Computed band gaps for crystals of space group I-42d that contain sulfur

We calculate the band gaps of 8 crystals of space group I-42d that contain sulfur with WC, using FLEUR MaX-R8.1, and collect the results in the table below. Before these calculations, the crystal structures are relaxed with HSE06. Unlike the other columns, the mean atomic mass comes directly from the formula rather than from the calculations.

| crystal | band gap (eV) | mean atomic mass (u) |
|---|---|---|
| AlAuS2 | 0.718 | 72 |
| Ga2GeS | 0.549 | 61 |
| CuInS2 | 0.000 | 61 |
| ScAgS2 | 1.758 | 54 |
| AlAgS2 | 1.806 | 50 |
| GeS2 | 2.604 | 46 |
| ScCuS2 | 1.131 | 43 |
| SiS2 | 3.152 | 31 |

The data show a broad trend in which the mean atomic mass is lower where the band gap is larger. Compared with ScCuS2, AlAgS2 has a larger band gap (1.806 eV against 1.131 eV) but a higher mean atomic mass (50 u against 43 u), contrary to the trend. The band gap ranges from 0.000 eV for CuInS2 to 3.152 eV for SiS2.